### Calculated band gap and net spin moment per atom for crystals that contain oxygen

Calculations with PBE+U in SIESTA give the band gap and net spin moment per atom shown here. The set holds 7 crystals that contain oxygen. Before these calculations, the crystal structures had been relaxed with another method, PBEsol. The calculations do not give the mean atomic mass. It follows directly from the formula.

<table>
<tr><th>crystal</th><th>band gap (eV)</th><th>mean atomic mass (u)</th><th>net moment per atom (μB)</th></tr>
<tr><td>MgCoO2 (Pmn2_1)</td><td>1.122</td><td>29</td><td>0.75</td></tr>
<tr><td>Cs2NiO2 (I4/mmm)</td><td>2.611</td><td>71</td><td>0.40</td></tr>
<tr><td>ZrCuMoO6 (P4_2nm)</td><td>1.205</td><td>39</td><td>0.11</td></tr>
<tr><td>Ta2FeBiO8 (Cm)</td><td>1.567</td><td>63</td><td>0.42</td></tr>
<tr><td>NiMoPb2O6 (Fm-3m)</td><td>1.636</td><td>67</td><td>0.20</td></tr>
<tr><td>KLaCrO3 (Imm2)</td><td>1.286</td><td>46</td><td>0.00</td></tr>
<tr><td>TiFe2O5 (Cmcm)</td><td>2.197</td><td>30</td><td>0.00</td></tr>
</table>

Band gap and net spin moment per atom do not follow each other in any clear way in this set.

Keep in mind one limit. These calculations cannot tell whether every crystal here can be made. Some of them exist only on paper.